The table lists maximum atomic spin moment and gap between filled and empty levels for 8 point defects in crystals that contain oxygen. All values were calculated with PW91 in VASP. All crystal structures come from an earlier relaxation with r2SCAN.

```
crystal	crystal structure	defect	max. spin moment of an atom (μB)	gap between filled and empty levels (eV)
Na3ClO	Pm-3m	Se-doped, cell of 40 atoms	0.1	0.000
LaInCu2O4	C2/m	Hg-doped, cell of 32 atoms	0.1	0.000
Si3GeO8	C2	Al-doped, cell of 48 atoms	0.2	0.000
CaZnC2O6	R-3	Al-doped, cell of 40 atoms	0.1	0.000
LiTaO3	R3c	Hg-doped, cell of 70 atoms	0.4	0.251
GaCuW2O8	P2	12.5% N	0.6	0.267
Na2SO4	Fddd	Cl-doped, cell of 28 atoms	0.2	0.803
MgO	rock salt	F interstitial, cell of 55 atoms	0.6	1.093
```

The gap between filled and empty levels and the maximum atomic spin moment tend to rise together. Crystals with a larger gap between filled and empty levels mostly have a larger maximum atomic spin moment. Not every pair fits. For Cl-doped Na2SO4, the gap between filled and empty levels is 0.803 eV, larger than the 0.251 eV of Hg-doped LiTaO3. Its maximum atomic spin moment of 0.2 μB is smaller than the 0.4 μB of Hg-doped LiTaO3.